**On the band gaps of crystals of space group C2**

We calculated the band gaps of 11 crystals of space group C2 with PBE in GPAW 26.7.0. The table reports the results. A separate relaxation with PBEsol supplied the crystal structures. No calculation enters the mean atomic mass. It is derived from the formula of each crystal.

\begin{tabular}{lrr}
\hline
crystal & mean atomic mass (u) & band gap (eV) \\
\hline
Tl2CuAgSn4P8 & 81 & 0.00 \\
Cu3PSe2S2 & 55 & 0.42 \\
Ga3In2N5 & 51 & 0.74 \\
ZnGa2Te2Se2 & 88 & 0.89 \\
Zn2Cd2Te3Se & 102 & 0.92 \\
Sc4N3F3 & 28 & 1.91 \\
KInP2S7 & 40 & 2.14 \\
MgCdAs2O7 & 36 & 2.35 \\
TiC2O6 & 19 & 3.33 \\
TiGe2O6 & 32 & 4.21 \\
TiSi2O6 & 22 & 4.31 \\
\hline
\end{tabular}

Crystals with a larger band gap tend to have a lower mean atomic mass. The tendency does not hold for Zn2Cd2Te3Se and Cu3PSe2S2. Although the band gap is larger for Zn2Cd2Te3Se, at 0.92 eV compared with 0.42 eV, its mean atomic mass of 102 u is higher than the 55 u of Cu3PSe2S2. A further exception appears when MgCdAs2O7 is compared with Sc4N3F3. Here MgCdAs2O7 shows the larger band gap (2.35 eV against 1.91 eV). Yet its mean atomic mass of 36 u is higher than the 28 u found for Sc4N3F3. The band gap is largest for TiSi2O6 (4.31 eV). It is smallest for Tl2CuAgSn4P8 (0.00 eV).